The table that follows reports the lattice parameter b, minimum optical phonon frequency and Fermi velocity of 6 crystals of space group P2/m that contain tungsten, each calculated with PBE in VASP 6.6.1.

```json
[
  {"crystal": "ZrW2Mo", "b (Å)": 4.5929, "min. optical phonon at Γ (cm⁻¹)": 131.5, "mean Fermi velocity (×10⁵ m/s)": 4.91},
  {"crystal": "NbW3", "b (Å)": 4.5410, "min. optical phonon at Γ (cm⁻¹)": 144.5, "mean Fermi velocity (×10⁵ m/s)": 7.60},
  {"crystal": "TaW3", "b (Å)": 4.5398, "min. optical phonon at Γ (cm⁻¹)": 143.0, "mean Fermi velocity (×10⁵ m/s)": 7.51},
  {"crystal": "TaW2Mo", "b (Å)": 4.5296, "min. optical phonon at Γ (cm⁻¹)": 142.2, "mean Fermi velocity (×10⁵ m/s)": 7.50},
  {"crystal": "TaWMo2", "b (Å)": 4.5053, "min. optical phonon at Γ (cm⁻¹)": 141.9, "mean Fermi velocity (×10⁵ m/s)": 7.36},
  {"crystal": "AgW3", "b (Å)": 4.5014, "min. optical phonon at Γ (cm⁻¹)": 29.1, "mean Fermi velocity (×10⁵ m/s)": 3.70}
]
```

The Fermi velocity and the minimum optical phonon frequency rank these crystals identically, with no crystal out of place. The 3 crystals that contain tantalum have a mean Fermi velocity of 7.46 ×10⁵ m/s, while the others average 5.40 ×10⁵ m/s. Among these crystals, NbW3 has the highest Fermi velocity at 7.60 ×10⁵ m/s, while AgW3 has the lowest at 3.70 ×10⁵ m/s.